### Results for crystals that contain vanadium: formation energy, net spin moment per atom and mean nearest-neighbour distance

Each row of the table is one of 15 crystals that contain vanadium, with its formation energy, net spin moment per atom and mean nearest-neighbour distance as obtained from PBEsol calculations in VASP.

\begin{tabular}{lrrrr}
\hline
crystal & structure & formation energy (eV/atom) & net moment per atom (μB) & mean nearest-neighbour distance (Å) \\
\hline
VCr2AlSe6 & R3 & -0.61 & 0.80 & 2.5006 \\
NaVSe2 & R-3m & -0.84 & 0.50 & 2.6513 \\
VGaPt2 & Heusler & -0.39 & 0.43 & 2.6671 \\
V2Sb2P3Cl3 & Pmm2 & -0.22 & 0.39 & 2.3774 \\
V3Mn3Pb2 & P-6m2 & 0.25 & 0.31 & 2.5202 \\
V2FeRu & P4/mmm & -0.21 & 0.31 & 2.4981 \\
VRh2Sn & I4/mmm & -0.43 & 0.29 & 2.7205 \\
Hf2VWO8 & C222 & -2.84 & 0.24 & 1.9767 \\
VGaCu4O8 & I-4m2 & -1.22 & 0.21 & 1.8352 \\
ScV2AgO6 & I-42m & -2.24 & 0.19 & 1.9863 \\
HfTiV2O8 & Cm & -2.88 & 0.17 & 1.8703 \\
HfTi2VO8 & P2 & -3.06 & 0.08 & 1.9199 \\
ZrHfTiVO8 & Pm & -3.06 & 0.08 & 1.8648 \\
Hf3VO8 & C2/m & -3.28 & 0.08 & 1.9887 \\
Hf2VRuO8 & Cmm2 & -2.65 & 0.07 & 1.9411 \\
\hline
\end{tabular}

The two ends of the mean nearest-neighbour distance column are VRh2Sn, whose value of 2.7205 Å is the largest, and VGaCu4O8, whose value of 1.8352 Å is the smallest. As a general tendency, the mean nearest-neighbour distance and the net spin moment per atom rise together: crystals whose mean nearest-neighbour distance is larger usually have a larger net spin moment per atom. This does not hold for VRh2Sn and VCr2AlSe6. Although VRh2Sn has the larger mean nearest-neighbour distance of the two (2.7205 Å against 2.5006 Å), its net spin moment per atom is smaller, at 0.29 μB against 0.80 μB. Although VCr2AlSe6 and V3Mn3Pb2 are close in mean nearest-neighbour distance (2.5006 Å and 2.5202 Å), their net spin moment per atom is clearly not the same, at 0.80 μB for VCr2AlSe6 and 0.31 μB for V3Mn3Pb2.